For 10 crystals of space group P-42m, we compute the density and lattice parameter a with SevenNet-0+D3(BJ), using SevenNet, and collect the results in the table below. The column for mean atomic mass needs no calculation, since the formula alone determines it.

| crystal | mean atomic mass (u) | density (g/cm³) | a (Å) |
|---|---|---|---|
| ZrHf3O8 | 62.9 | 9.38 | 5.0743 |
| ZrHf3Se8 | 104.9 | 7.59 | 6.4804 |
| LaScAl4Bi2O12 | 45.1 | 7.17 | 5.2604 |
| Zr3HfO8 | 48.3 | 7.07 | 5.1093 |
| Zr3HfSe8 | 90.3 | 6.49 | 6.5203 |
| ZrHf3S8 | 73.6 | 6.14 | 6.1804 |
| Y2GaInN4 | 52.3 | 5.45 | 5.0994 |
| Al2GaInN4 | 36.8 | 5.11 | 4.5636 |
| YAl2GaN4 | 33.6 | 4.44 | 4.6167 |
| ScAl2GaN4 | 28.1 | 4.01 | 4.5111 |

At 6.5203 Å, the lattice parameter a of Zr3HfSe8 is the largest lattice parameter a in the table. The smallest lattice parameter a belongs to ScAl2GaN4, with 4.5111 Å. Most crystals follow one pattern here: the higher the mean atomic mass, the larger the lattice parameter a. ZrHf3O8 does not follow this trend. Its mean atomic mass is higher than that of LaScAl4Bi2O12 (62.9 u against 45.1 u), but its lattice parameter a is smaller (5.0743 Å against 5.2604 Å).

Some of these crystals exist only on paper, and calculations like these do not reveal whether all of them can be made.